The table below lists the maximum atomic spin moment and gap between filled and empty levels of 8 point defects in crystals that contain sulfur. All values were calculated with rSCAN in VASP. A different method, r2SCAN, was used earlier to relax the crystal structures.

| crystal | crystal structure | defect | max. spin moment of an atom (μB) | gap between filled and empty levels (eV) |
|---|---|---|---|---|
| CdS | P6_3mc | Cd vacancy (site 1 of 2), cell of 31 atoms | 0.30 | 0.000 |
| HfTiS4 | Pc | S vacancy (site 1 of 4), cell of 23 atoms | 0.64 | 0.000 |
| Sc2SO2 | P6_3/mmc | Sc vacancy, cell of 29 atoms | 0.14 | 0.000 |
| ZnS | P6_3mc | Re-doped, cell of 36 atoms | 0.57 | 0.000 |
| PbS | rock salt | S-on-Pb antisite, cell of 32 atoms | 0.60 | 0.069 |
| MgZnCd2S4 | P3m1 | Zn vacancy, cell of 31 atoms | 0.36 | 0.170 |
| TiSn3S8 | R-3m | P-doped, cell of 24 atoms | 0.33 | 0.563 |
| BaC2S2N2 | C2/c | N vacancy, cell of 27 atoms | 0.34 | 0.589 |

The gap between filled and empty levels does not follow the maximum atomic spin moment in any clear way for these crystals. The maximum atomic spin moment runs from 0.14 μB for the Sc vacancy in Sc2SO2 up to 0.64 μB for the S vacancy in HfTiS4.